### Data set of crystals that contain niobium with density and longitudinal speed of sound

This table lists 17 crystals that contain niobium with their density and longitudinal speed of sound. All values were calculated with HSE06 in the unnamed plane-wave code.

| crystal | density (g/cm³) | longitudinal speed of sound (km/s) |
|---|---|---|
| NbRhIr2 (P4/mmm) | 16.644 | 6.1 |
| Ta5Nb (R-3m) | 14.912 | 4.4 |
| TaNb (R-3m) | 12.349 | 4.8 |
| TaNbN (P4/nmm) | 12.296 | 6.0 |
| NbMo3 (Fm-3m) | 9.963 | 6.5 |
| TaNbAl10Pt4 (Cmmm) | 9.014 | 5.2 |
| TaNb3B4 (Pm-3m) | 8.667 | 7.4 |
| Nb3V3CoRh (R3) | 8.469 | 6.5 |
| Ta2NbSiC4 (P3m1) | 8.460 | 6.3 |
| NbGe2 (I4/mmm) | 8.203 | 6.4 |
| Nb4CN3 (Fmm2) | 8.181 | 8.8 |
| NbMoSi (P-62m) | 7.921 | 7.2 |
| TaNbIn2O8 (P2) | 7.258 | 6.3 |
| NbO2 (I4_1/amd) | 5.938 | 7.8 |
| TaNbAl6 (P4/nmm) | 5.761 | 7.1 |
| NbO2 (C2/m) | 5.156 | 7.2 |
| TiNbAl2 (P4/mmm) | 4.960 | 7.1 |

At the top end of the longitudinal speed of sound range stands Nb4CN3 with 8.8 km/s. The bottom end is Ta5Nb with 4.4 km/s. As a tendency, density drops as longitudinal speed of sound grows. Entries with a higher longitudinal speed of sound generally show a lower density. Not every pair follows this. TaNb3B4 has a higher longitudinal speed of sound than TaNbIn2O8, 7.4 km/s against 6.3 km/s, yet its density is higher: 8.667 g/cm³ against 7.258 g/cm³. Averaged over the 8 crystals that contain tantalum, the longitudinal speed of sound is 5.9 km/s, against 7.1 km/s for the rest.